The table lists the calculated volume per atom and formation energy of 14 crystals that contain selenium, obtained with PET-MAD-S 1.6+D3(BJ) in UPET. The mean atomic mass follows directly from the composition and is not a result of the calculations.

| crystal | structure | volume per atom (Å³) | mean atomic mass (u) | formation energy (eV/atom) |
|---|---|---|---|---|
| ZrPtSn2Se8 | P2/m | 25.158 | 96 | -0.682 |
| ScAuSeS | P3m1 | 23.809 | 88 | -1.078 |
| Si2Se3S | P1 | 27.267 | 54 | -0.577 |
| Sb8Se5S7 | Pm | 25.982 | 80 | -0.343 |
| Sb2Se3 | Pnma | 27.863 | 96 | -0.288 |
| In4Se3S | Cm | 28.513 | 91 | -0.691 |
| Bi4Se3SI4 | Pm | 32.552 | 134 | -0.633 |
| Sb4TeSe3S2 | Cm | 27.209 | 92 | -0.273 |
| Hf4TeSe6S | Pm | 25.487 | 112 | -1.521 |
| ZnCdSeS | R3m | 23.596 | 72 | -0.864 |
| ScBiTeSe2 | R3m | 27.915 | 108 | -1.027 |
| BiSbTeSe2 | P2/m | 29.700 | 123 | -0.286 |
| InSe | R3m | 29.230 | 97 | -0.671 |
| Al4Cu4TeSe3S4 | P1 | 20.197 | 53 | -0.814 |

Bi4Se3SI4 has the largest volume per atom in the table, at 32.552 Å³, and Al4Cu4TeSe3S4 the smallest, at 20.197 Å³. Mean atomic mass and volume per atom tend to rise together, a higher mean atomic mass mostly going with a larger volume per atom.

Hf4TeSe6S departs from this: its mean atomic mass is higher than that of In4Se3S (112 u against 91 u), yet its volume per atom is smaller (25.487 Å³ against 28.513 Å³). The comparison of ZrPtSn2Se8 with Si2Se3S also runs counter to the tendency. The mean atomic mass of ZrPtSn2Se8 is higher (96 u against 54 u), while its volume per atom (25.158 Å³) is smaller than that of Si2Se3S (27.267 Å³). The mean atomic mass of Si2Se3S (54 u) is close to that of Al4Cu4TeSe3S4 (53 u), while the volume per atom is 27.267 Å³ and 20.197 Å³ respectively. The volume per atom averages 30.056 Å³ among the 3 crystals that contain bismuth and 25.846 Å³ among the rest.